What follows is a table of 14 films that contain aluminium together with their surface energy, mean nearest-neighbour distance, ionisation energy and band gap. The values are not measured but calculated, using HSE06 as implemented in VASP 6.6.1.

| crystal | crystal structure | film | surface energy (J/m²) | mean nearest-neighbour distance (Å) | ionisation energy (eV) | band gap (eV) |
|---|---|---|---|---|---|---|
| CaAl2O4(010) | P2_1/m | 3.8 Å | 0.92 | 1.915 | 6.4 | 5.1 |
| NbAlO4(010) | P2_12_12 | 7.4 Å | 1.28 | 1.856 | 7.5 | 3.9 |
| ZnAlAsSe(11-20) | R3m | 4.0 Å | 0.47 | 2.382 | 6.3 | 3.4 |
| AlInAs2(11-20) | P3m1 | 4.1 Å | 0.48 | 2.449 | 6.0 | 2.6 |
| ZnAlSbTe(11-20) | R3m | 4.3 Å | 0.37 | 2.603 | 5.7 | 2.5 |
| Al2AsP(100) | Pmn2_1 | 9.8 Å | 0.80 | 2.360 | 6.1 | 2.4 |
| AlCdAsSe(11-20) | R3m | 8.2 Å | 0.48 | 2.459 | 6.1 | 2.4 |
| InAlN2(010) | Pna2_1 | 6.6 Å | 1.86 | 1.890 | 6.2 | 2.4 |
| AlBPN(11-20) | P3m1 | 9.5 Å | 1.38 | 1.712 | 5.5 | 2.4 |
| AlGa2As2P(010) | Imm2 | 11.9 Å | 0.66 | 2.387 | 5.6 | 1.6 |
| AlInP2(110) | I-42d | 6.0 Å | 0.88 | 2.378 | 6.0 | 1.4 |
| Al4Sb2AsP(010) | Cm | 10.4 Å | 0.68 | 2.448 | 5.6 | 1.3 |
| Al2BAs3(010) | Imm2 | 17.1 Å | 1.04 | 2.220 | 5.0 | 1.2 |
| Al3Ga3Sb2As3P(010) | Cm | 6.1 Å | 0.70 | 2.453 | 5.6 | 0.9 |

Among these crystals the ionisation energy is highest for NbAlO4(010), at 7.5 eV, and lowest for Al2BAs3(010), at 5.0 eV. Comparing the ionisation energy with the band gap, one finds that the two mostly rise together, a higher ionisation energy going with a larger band gap in most of the table. The tendency does not hold everywhere. Compared with AlInAs2(11-20), InAlN2(010) has the higher ionisation energy (6.2 eV against 6.0 eV) but a band gap that is smaller, 2.4 eV against 2.6 eV.